## Calculated volume per atom and band gap for crystals of space group C2/m

This table lists the volume per atom and band gap of 8 crystals of space group C2/m. The values were calculated with rVV10 in the unnamed code. The mean atomic mass column was not calculated. It comes from the formula of each crystal.

| crystal | volume per atom (Å³) | band gap (eV) | mean atomic mass (u) |
|---|---|---|---|
| PtMoS4 | 19.4 | 0.00 | 69.9 |
| Bi4Te3S3 | 32.3 | 0.00 | 131.5 |
| Zr2TaS6 | 21.9 | 0.00 | 61.8 |
| WMoTe3S | 24.5 | 0.46 | 115.8 |
| CrPS4 | 20.5 | 0.60 | 35.2 |
| HfTiS4 | 21.2 | 0.28 | 59.1 |
| VMoS4 | 18.0 | 0.00 | 45.9 |
| TiGeTe6 | 30.8 | 0.23 | 110.8 |

I could not find a clear trend between the mean atomic mass and the band gap in this table.